**Comparing density and volume per atom in crystals that contain tin**

What the table holds is the density and volume per atom of 16 crystals that contain tin, and every value comes from a PBE+D3(BJ) calculation run in GPAW.

| crystal | structure | density (g/cm³) | volume per atom (Å³) |
|---|---|---|---|
| SnBiBr | P3m1 | 6.8 | 33.3 |
| SnSbBr | P3m1 | 5.7 | 31.2 |
| Sn2Te3Se | Cm | 6.8 | 28.7 |
| Sn4Te2Se3S3 | P3m1 | 6.0 | 24.6 |
| HfSn2S6 | C2/m | 5.0 | 22.4 |
| RbKSn2O3 | R-3m | 4.4 | 22.3 |
| TaSn4SeS9 | P3m1 | 5.2 | 21.9 |
| Ti2Sn3S10 | C2/m | 4.1 | 20.9 |
| NbMoSn2S8 | Pmm2 | 4.6 | 20.3 |
| WSnS4 | P-3m1 | 6.1 | 19.5 |
| Mo3SnSe3S5 | P3m1 | 5.8 | 19.2 |
| ReW2SnS8 | P3m1 | 7.0 | 18.5 |
| TiSnN2Cl2 | Pmm2 | 4.1 | 18.0 |
| ZnSn5O6 | Pmm2 | 6.0 | 17.3 |
| Sn2CO2 | I-4m2 | 6.5 | 14.5 |
| SnO2 | CdI2 type | 6.1 | 13.6 |

Sorting these crystals by density tells us nothing clear about their volume per atom. Density is the mean atomic mass divided by the volume per atom. With the mass in u and the volume in Å³, multiply by 1.6605 to get g/cm³.